The elastic constant C44 and shear modulus shown in the table for 11 crystals of space group I4/mmm that contain iron are not measured but computed, using MACE-MPA-0 as implemented in MACE 0.3.16.

| crystal | C44 (GPa) | shear modulus (GPa) |
|---|---|---|
| FeNi2Pd | 116.12 | 80 |
| FeCo2Pd2 | 100.87 | 53 |
| Fe4Ni4Ir | 112.02 | 76 |
| Fe2Pd | 76.56 | 51 |
| Fe2Co6NiSi3 | 142.70 | 72 |
| Al3Fe4 | 105.37 | 65 |
| Fe2Pd3Pt2 | 94.35 | 56 |
| Fe2CoNi | 109.59 | 55 |
| Sc2Zn4FeGe2 | 42.47 | 41 |
| Fe2Co3Pt2 | 114.52 | 86 |
| Mn5Fe3 | 141.07 | 91 |

Of all the crystals in the table, Mn5Fe3 has the highest shear modulus, at 91 GPa, whereas Sc2Zn4FeGe2 has the lowest shear modulus, at 41 GPa. If we order the crystals by elastic constant C44, we see that those with a higher elastic constant C44 mostly also have a higher shear modulus, though not in every case. Fe2Co6NiSi3 and Fe2Co3Pt2 run against this tendency. Fe2Co6NiSi3 has the higher elastic constant C44 (142.70 GPa against 114.52 GPa), while its shear modulus of 72 GPa is lower than the 86 GPa of Fe2Co3Pt2.